### Defect formation energy and outward shift of the neighbours for a set of point defects in crystals that contain barium

Using SevenNet with SevenNet-l3i5, we obtained the defect formation energy and outward shift of the neighbours of 16 point defects in crystals that contain barium, listed below.

| crystal | crystal structure | defect | defect formation energy (eV) | mean outward shift of neighbours (Å) |
|---|---|---|---|---|
| BaNaCeAsO6 | F-43m | Ce-on-Ba antisite, cell of 40 atoms | -0.93 | -0.097 |
| BaSrCd4As4 | P-3m1 | Ba-on-Cd antisite (site 1 of 2), cell of 30 atoms | -0.54 | 0.242 |
| BaSrRu2O6 | Imm2 | Ru vacancy, cell of 29 atoms | 0.99 | 0.171 |
| BaPbO3 | Imma | O vacancy (5-fold site), cell of 29 atoms | 1.25 | 0.086 |
| BaAl5O9 | P6_3/mmc | O vacancy (site 3 of 3), cell of 29 atoms | 1.60 | 0.178 |
| BaAg2SnSe4 | I222 | Ag-on-Sn antisite, cell of 32 atoms | 2.06 | 0.064 |
| BaS2 | C2/c | Ba vacancy, cell of 23 atoms | 4.80 | 0.106 |
| Ba2LaNbO6 | I4/m | O vacancy (6-fold site), cell of 39 atoms | 5.18 | 0.073 |
| Ba3MgNb2O9 | P-3m1 | O vacancy (next to 2 Nb), cell of 29 atoms | 5.35 | 0.060 |
| BaSrF4 | Pmn2_1 | F vacancy (next to 3 Ba and 1 Sr), cell of 23 atoms | 5.82 | 0.075 |
| Ba2LaTaO6 | R-3 | O vacancy, cell of 29 atoms | 6.17 | -0.032 |
| Ba2TiTaO6 | P4/mmm | O vacancy (next to 1 Ta and 1 Ti), cell of 29 atoms | 6.22 | 0.040 |
| BaY2O4 | spinel | Ba vacancy, cell of 27 atoms | 8.10 | 0.066 |
| Ba2TaBiO6 | R-3 | Ta vacancy, cell of 39 atoms | 11.29 | 0.260 |
| BaHfSO2 | P4mm | Hf vacancy, cell of 29 atoms | 12.80 | 0.405 |
| BaSrTi2O6 | P4mm | Ti vacancy (site 1 of 2), cell of 29 atoms | 13.96 | 0.141 |

At the two ends of the outward shift of the neighbours range sit the Hf vacancy in BaHfSO2, with 0.405 Å, and the Ce-on-Ba antisite in BaNaCeAsO6, with -0.097 Å. The defect formation energy does not follow the outward shift of the neighbours in any obvious way here. All defects are treated as neutral, with energies given for exchange of atoms with the pure elements.